# Mean nearest-neighbour distance, ionisation energy, electron affinity and minimum direct gap of films that contain oxygen

The table below lists the mean nearest-neighbour distance, ionisation energy, electron affinity and minimum direct gap of 10 films that contain oxygen, as calculated with PW91 in SIESTA 5.4.2.

```
crystal,crystal structure,film,mean nearest-neighbour distance (Å),ionisation energy (eV),electron affinity (eV),minimum direct gap (eV)
MgO(001),rock salt,6.3 Å,2.124,5.1,1.467,3.66
Mg2ZnO3(001),Immm,18.1 Å,2.098,4.1,2.576,1.53
SnO2(100),rutile,12.0 Å,2.089,7.8,6.868,0.89
BaO2(001),I4/mmm,3.5 Å,1.970,4.0,1.242,2.95
TaInO4(010),P2/c,11.6 Å,1.967,7.0,4.179,2.89
YTaO4(010),P2/c,5.4 Å,1.952,7.5,2.835,4.64
ZnO(10-10),wurtzite,5.7 Å,1.909,6.1,4.532,1.54
TiO2(001),P4_2/mnm,4.4 Å,1.881,5.2,3.922,1.40
Al2O3(100),C2/m,17.4 Å,1.804,7.0,2.774,4.46
GeO2(0001),P3_121,9.6 Å,1.777,8.1,4.986,3.30
```

As a rule, the crystals with the higher ionisation energy are also those with the larger electron affinity. This does not hold for YTaO4(010) and ZnO(10-10). The ionisation energy of YTaO4(010) is higher (7.5 eV against 6.1 eV), but its electron affinity is smaller (2.835 eV against 4.532 eV). A similar ionisation energy does not imply a similar electron affinity: MgO(001) and TiO2(001), at 5.1 eV and 5.2 eV, have an electron affinity of 1.467 eV and 3.922 eV respectively.